# Calculated volume per atom and density of states near the Fermi level for crystals that contain aluminium

The numbers below are calculated, not measured: volume per atom and density of states near the Fermi level for 9 crystals that contain aluminium, obtained with r2SCAN+rVV10 in VASP.

| crystal | structure | volume per atom (Å³) | DOS within 0.2 eV of the Fermi level (states/eV per atom) |
|---|---|---|---|
| AlAgSb2Se5 | P3m1 | 23.607 | 0.2 |
| AlPSe3 | R-3 | 22.431 | 0.5 |
| Al2Ge2S5 | P-3m1 | 18.787 | 0.1 |
| AlGaSbN | R3m | 18.509 | 0.2 |
| TiAlCoMo | Pmmm | 13.742 | 1.0 |
| AlBAsN | Cm | 13.677 | 0.1 |
| Al2Ni | I4/mmm | 12.989 | 0.3 |
| AlNi | CsCl type | 11.661 | 0.4 |
| Al2B3PN4 | R3m | 9.044 | 0.1 |

The largest volume per atom in the table belongs to AlAgSb2Se5 (23.607 Å³). The smallest belongs to Al2B3PN4 (9.044 Å³). For these crystals, knowing the density of states near the Fermi level doesn't tell you much about the volume per atom.